Crystals that contain phosphorus, computed band gap, mean nearest-neighbour distance and density

Below are 7 crystals that contain phosphorus. For each, band gap, mean nearest-neighbour distance and density were calculated with r2SCAN, using the unnamed code.

| crystal | band gap (eV) | mean nearest-neighbour distance (Å) | density (g/cm³) |
|---|---|---|---|
| Li2MgP (Pnma) | 0.0 | 2.56 | 1.7 |
| Ta2NbP3 (P-62c) | 0.0 | 2.43 | 8.5 |
| Au2GeP2 (Cmcm) | 0.0 | 2.32 | 8.8 |
| ZrPdP2 (P4/nmm) | 0.0 | 2.59 | 6.7 |
| Al2Ga2AsPN2 (P2) | 0.0 | 2.08 | 4.4 |
| AlIn2SbP2 (Imm2) | 0.7 | 2.54 | 4.6 |
| Ga8As7P (P3m1) | 1.0 | 2.43 | 5.2 |

The density and the mean nearest-neighbour distance show no clear relation in this table.